## A table of crystals of space group Cm that contain tellurium with their band gaps

We calculated the band gaps for 19 crystals of space group Cm that contain tellurium with r2SCAN in VASP. The results are given in the table. Before these calculations, the crystal structures had been relaxed with PBE. The column for mean atomic mass did not come from the calculations. It was worked out from the formula.

```
crystal        band gap (eV)  mean atomic mass (u)
Mg2TeS                 2.452                    52
Zn4TeSeS2              1.399                    67
Ag2As2Te3S3            0.000                    84
MgZnTe2                2.184                    86
Sc2Ge2Te5              0.897                    97
MgZn2CdTe4             1.626                    97
Sc2GeSnTe5             0.630                   102
Ge2Sb2Te4S             0.000                   103
Zn3Hg2Te2Se2S          0.000                   104
GeSn2Te2Se             0.474                   107
TiMoSnTe6              0.000                   114
BiSb3Te3Se3            0.157                   119
SnPbTeS                0.502                   121
MgZnPb2Te4             1.468                   127
ZnCdHgTe3              0.595                   127
Zn2Hg3Te4Se            0.000                   132
Pb6TeSe3S2             0.696                   139
GePb4Te2Se3            0.670                   139
CdPb4Te2Se3            0.899                   143
```

The 4 crystals that contain magnesium had a mean band gap of 1.933 eV, against 0.461 eV for the rest. Knowing the mean atomic mass of a crystal in this set did not tell us much about its band gap.